The following table holds calculated values of the mean nearest-neighbour distance and density for 9 crystals of space group P4/mbm. The calculations were done with PET-OMAD-S in UPET 0.3.1.

| crystal | mean nearest-neighbour distance (Å) | density (g/cm³) |
|---|---|---|
| Hf3Ge2 | 2.696 | 12.3 |
| WTeO6 | 1.927 | 6.2 |
| TaNb2B2 | 2.230 | 10.3 |
| Ta3B2 | 2.231 | 15.1 |
| LaB2C2 | 1.791 | 5.4 |
| Y2AgGe2 | 2.716 | 6.8 |
| Zr3Ga2 | 2.691 | 7.1 |
| ScB2C2 | 1.707 | 3.4 |
| YB2C2 | 1.747 | 4.5 |

Of all crystals listed, Ta3B2 has the highest density, at 15.1 g/cm³, and ScB2C2 the lowest, at 3.4 g/cm³. The mean nearest-neighbour distance and the density broadly rise together: the crystals with a larger mean nearest-neighbour distance mostly have a higher density. An exception is seen with Y2AgGe2 and Ta3B2: Y2AgGe2 has the larger mean nearest-neighbour distance (2.716 Å against 2.231 Å), yet its density (6.8 g/cm³) is lower than that of Ta3B2 (15.1 g/cm³). The 3 crystals that contain carbon have a mean density of 4.4 g/cm³, and the others one of 9.6 g/cm³. Similar values of mean nearest-neighbour distance, 2.230 Å for TaNb2B2 and 2.231 Å for Ta3B2, go here with clearly different densities: 10.3 g/cm³ and 15.1 g/cm³.